The 10 point defects in crystals that contain potassium in the table are listed with their maximum gap near the Fermi level, maximum shift of a host atom and defect formation energy. These were obtained from calculations with PBEsol in VASP.

| crystal | crystal structure | defect | max. gap near the Fermi level (eV) | max. shift of a host atom (Å) | defect formation energy (eV) |
|---|---|---|---|---|---|
| KMgF3 | cubic perovskite | Li interstitial, cell of 41 atoms | 7.03 | 0.366 | 3.2 |
| KPH2SO3 | Cm | H vacancy, cell of 31 atoms | 4.52 | 0.309 | 2.4 |
| KCl | rock salt | Cl vacancy, cell of 31 atoms | 4.15 | 0.025 | 0.5 |
| KNaTiO3 | C2/c | K vacancy, cell of 35 atoms | 3.63 | 0.194 | 4.0 |
| K3Ca2SbO6 | Fddd | K vacancy (site 2 of 2), cell of 23 atoms | 2.87 | 0.194 | 3.1 |
| K2PtCl6 | Fm-3m | Pt vacancy, cell of 35 atoms | 1.43 | 0.128 | 7.1 |
| K4ZnAsP | R3m | P-on-As antisite, cell of 28 atoms | 0.87 | 0.067 | 0.1 |
| KPt2S3 | R-3m | Pt interstitial, cell of 25 atoms | 0.87 | 0.423 | 0.9 |
| KMgBi | P4/nmm | K vacancy, cell of 23 atoms | 0.56 | 0.110 | 1.7 |
| K2NbSbO6 | Pmm2 | O vacancy (site 3 of 5), cell of 29 atoms | 0.41 | 0.272 | 4.5 |

In the table, the Li interstitial in KMgF3 has the largest maximum gap near the Fermi level, at 7.03 eV, and the O vacancy in K2NbSbO6 has the smallest maximum gap near the Fermi level, at 0.41 eV. The maximum gap near the Fermi level does not follow the maximum shift of a host atom in any evident way in this table. Defect energies are for neutral defects, with atoms exchanged with the pure elements.